This table lists the effective electron mass and minimum direct gap of 9 crystals of four elements, calculated with optB88-vdW in CP2K.

| crystal | structure | electron mass (mₑ) | minimum direct gap (eV) |
|---|---|---|---|
| Li2GaInS4 | I-4 | 0.317 | 2.33 |
| BaMo2Se2O11 | Cmc2_1 | 2.112 | 2.27 |
| AgBiNF | P3m1 | 0.747 | 1.26 |
| Ge4PbTe2Se3 | R3m | 0.222 | 0.76 |
| Ge3PbSe2S2 | Imm2 | 0.836 | 0.76 |
| CuBiSCl2 | Cmcm | 0.413 | 0.60 |
| AlInAsP | P3m1 | 0.063 | 0.49 |
| GeBi2Sb2Te7 | P3m1 | 0.130 | 0.36 |
| SnBiSbTe4 | R3m | 0.126 | 0.35 |

Li2GaInS4 shows the largest minimum direct gap in the set, 2.33 eV, while SnBiSbTe4 shows the smallest, 0.35 eV. The minimum direct gap and the effective electron mass broadly increase together: where the minimum direct gap is larger, the effective electron mass is usually larger. One case that departs from this is Li2GaInS4, whose minimum direct gap of 2.33 eV exceeds the 0.76 eV of Ge3PbSe2S2, while its effective electron mass of 0.317 mₑ is smaller than the 0.836 mₑ of Ge3PbSe2S2. Of the crystals listed, 3 contain tellurium. Their mean minimum direct gap is 0.49 eV, against 1.28 eV for the remainder.

Not every crystal listed here has necessarily been made, and calculations of this kind cannot establish whether it can be. Some are known only on paper.